Shear modulus, Drude plasma energy and c-axis product of resistivity and mean free path of crystals of space group P-6m2

Below are calculated values of the shear modulus, Drude plasma energy and c-axis product of resistivity and mean free path for 11 crystals of space group P-6m2. The method throughout was PBEsol, run in VASP 6.6.1.

\begin{tabular}{lrrr}
\hline
crystal & shear modulus (GPa) & Drude plasma energy (eV) & c-axis product of resistivity and mean free path (×10⁻¹⁶ Ω m²) \\
\hline
NbW2CN2 & 251.7 & 4.649 & 12.658 \\
TiWN2 & 244.0 & 1.956 & 73.959 \\
VWN2 & 242.1 & 5.409 & 7.151 \\
TiMo2CN2 & 237.3 & 2.822 & 51.446 \\
CuRu5 & 152.1 & 6.680 & 10.722 \\
NiIrRu2 & 149.2 & 6.461 & 6.394 \\
AlMoC2 & 91.1 & 5.815 & 7.933 \\
ZrVC2 & 73.0 & 3.576 & 10.078 \\
Cu2SnBi & 34.2 & 7.589 & 11.597 \\
InPd2Sb & 29.8 & 6.524 & 18.721 \\
Au2SnBi & 21.0 & 7.198 & 12.722 \\
\hline
\end{tabular}

Of the crystals listed, NbW2CN2 has the highest shear modulus, at 251.7 GPa, whilst Au2SnBi has the lowest, at 21.0 GPa. Taken across the table, the crystals with the higher shear modulus mostly show the lower Drude plasma energy. Compare CuRu5 and ZrVC2. Although CuRu5 has the higher shear modulus (152.1 GPa, with 73.0 GPa for ZrVC2), its Drude plasma energy is higher, at 6.680 eV against 3.576 eV. NbW2CN2 and TiMo2CN2 are a further exception: NbW2CN2 has the higher shear modulus (251.7 GPa against 237.3 GPa), yet its Drude plasma energy is higher, at 4.649 eV against 2.822 eV. The 4 crystals that contain nitrogen have a mean shear modulus of 243.8 GPa, against 78.6 GPa for the others.